**Crystals of three elements: density of states near the Fermi level and mean nearest-neighbour distance**

The calculations cover 8 crystals of three elements. They were run with PBE in VASP. The table collects the resulting density of states near the Fermi level and mean nearest-neighbour distance.

```
crystal    structure  DOS within 0.2 eV of the Fermi level (states/eV per atom)  mean nearest-neighbour distance (Å)
NbAl3C4         Cmmm                                                        0.5                                2.154
ZnInAg6       P4/mmm                                                        0.3                                2.896
LuTaS2          R-3m                                                        0.7                                2.576
TiInN2          C2/m                                                        0.4                                2.154
FeReB8          C2/m                                                        0.2                                1.792
Sc2Zr3Al3       Amm2                                                        0.9                                2.992
NaSbP2         Fd-3m                                                        1.0                                3.052
AlPt5P        P4/mmm                                                        0.1                                2.550
```

The range of the mean nearest-neighbour distance runs from 1.792 Å for FeReB8 to 3.052 Å for NaSbP2. A higher density of states near the Fermi level usually means a larger mean nearest-neighbour distance in this table. The link is a tendency, not an exact one. One exception is NbAl3C4 against ZnInAg6. NbAl3C4 has the higher density of states near the Fermi level (0.5 states/eV per atom against 0.3 states/eV per atom). Yet its mean nearest-neighbour distance is smaller: 2.154 Å against 2.896 Å.